Crystals that contain germanium: calculated volume per atom, density and band gap

The following table summarizes calculated volume per atom, density and band gap for 12 crystals that contain germanium. The calculations employed rVV10 as implemented in the unnamed plane-wave code. The mean atomic mass requires no calculation and is obtained from the chemical formula.

| crystal | structure | mean atomic mass (u) | volume per atom (Å³) | density (g/cm³) | band gap (eV) |
|---|---|---|---|---|---|
| InGeSbTe4 | R3m | 117 | 31.55 | 6.162 | 0.0 |
| ScGaGe2Te5 | P3m1 | 100 | 29.55 | 5.606 | 0.0 |
| GeSnTeSe2 | R3m | 95 | 27.64 | 5.731 | 0.0 |
| Ge2TeSe2S | P3m1 | 77 | 24.26 | 5.281 | 0.0 |
| Ge2TeS | Pmc2_1 | 76 | 26.49 | 4.779 | 0.9 |
| GeSn5C4 | P3m1 | 71 | 19.08 | 6.217 | 0.0 |
| Ba2GeSnF8 | P4mm | 51 | 16.75 | 5.106 | 3.5 |
| CdGe2SnO5 | P3m1 | 51 | 15.08 | 5.585 | 0.0 |
| MgCd3Ge2O6 | P4mm | 50 | 15.17 | 5.499 | 0.0 |
| Si4Ge2SnC3 | P3m1 | 41 | 15.37 | 4.456 | 0.0 |
| Si4GeC3 | R3m | 28 | 13.86 | 3.310 | 0.0 |
| Mg3GeO4 | Cm | 26 | 11.18 | 3.890 | 2.0 |

Of all entries, InGeSbTe4 shows the largest volume per atom, 31.55 Å³, whereas the volume per atom of Mg3GeO4, 11.18 Å³, is the smallest. Crystals with a higher mean atomic mass tend to have a larger volume per atom. A counterexample is given by CdGe2SnO5 and Si4Ge2SnC3. With a mean atomic mass of 51 u, CdGe2SnO5 exceeds Si4Ge2SnC3 (41 u) in this respect, but its volume per atom, 15.08 Å³, is smaller than the 15.37 Å³ found for Si4Ge2SnC3. The mean volume per atom is 27.90 Å³ for the 5 crystals that contain tellurium and 15.21 Å³ for all others.